Computed electron affinity and minimum direct gap for films with (0001) faces

Using VASP with rSCAN, the electron affinity and minimum direct gap were calculated for 7 films with (0001) faces, and the results are collected below. Prior to these calculations, all structures were relaxed using PBEsol.

```
crystal        crystal structure                    film  electron affinity (eV)  minimum direct gap (eV)
Ga2O3(0001)                 R-3c                  13.5 Å                    3.86                     3.46
Al2O3(0001)                 R-3c                   6.5 Å                    1.57                     5.90
SiO2(0001)                P3_221                   5.5 Å                    4.56                     4.19
In2S3(0001)                 R-3c                  11.7 Å                    5.96                     1.23
GeO2(0001)                P3_221                   9.5 Å                    4.77                     4.04
Si2SeO3(0001)                  –  7 Å, Se at the surface                    4.00                     2.80
Sc2O3(0001)                P-3m1                  22.2 Å                    3.15                     4.56
```

As a rule, though not without exception, the crystals with a larger electron affinity show a smaller minimum direct gap. SiO2(0001) and Ga2O3(0001) run against this tendency. The electron affinity of SiO2(0001) is larger (4.56 eV against 3.86 eV), yet its minimum direct gap is larger (4.19 eV against 3.46 eV). The electron affinity ranges from 1.57 eV for Al2O3(0001) to 5.96 eV for In2S3(0001).